## Electronic permittivity and Debye temperature for a set of crystals that contain sulfur

This table lists the electronic permittivity and Debye temperature of 18 crystals that contain sulfur. All values were calculated with PBEsol in Quantum ESPRESSO 7.5.

```
crystal,structure,electronic relative permittivity,elastic Debye temperature (K)
BaNa4S2Cl2,P4/mmm,3.1,191.17
Ba2TeS,P4/mmm,5.7,207.65
K2Li2TeS,Imma,4.2,252.16
NaBiS2,R-3m,8.6,258.41
Mg3Se2S,P3m1,4.6,267.53
ScAgS2,P3m1,8.9,271.43
Zn3CdSeS3,R3m,6.6,288.86
Zn2CdS3,P3m1,6.3,294.48
BeCdSeS,Pmm2,6.6,302.55
NaInS2,R-3m,6.0,332.50
MgS,wurtzite,4.1,346.82
SrCa2S3,P-3m1,5.1,407.93
CaS,rock salt,5.2,463.65
ZnBeS2,P-4m2,5.8,476.48
Li8SeS3,Pm-3m,4.1,517.50
MgS,rock salt,5.5,574.09
Al4SeC2S,I-4,7.1,588.96
Be4SeS3,P-43m,5.6,617.62
```

The highest electronic permittivity here is that of ScAgS2, 8.9, and the lowest is that of BaNa4S2Cl2, 3.1. The Debye temperature and the electronic permittivity do not follow each other in any clear way here. With Debye temperatures of 267.53 K and 271.43 K, Mg3Se2S and ScAgS2 are nearly alike in this respect. Their electronic permittivities, however, are 4.6 and 8.9.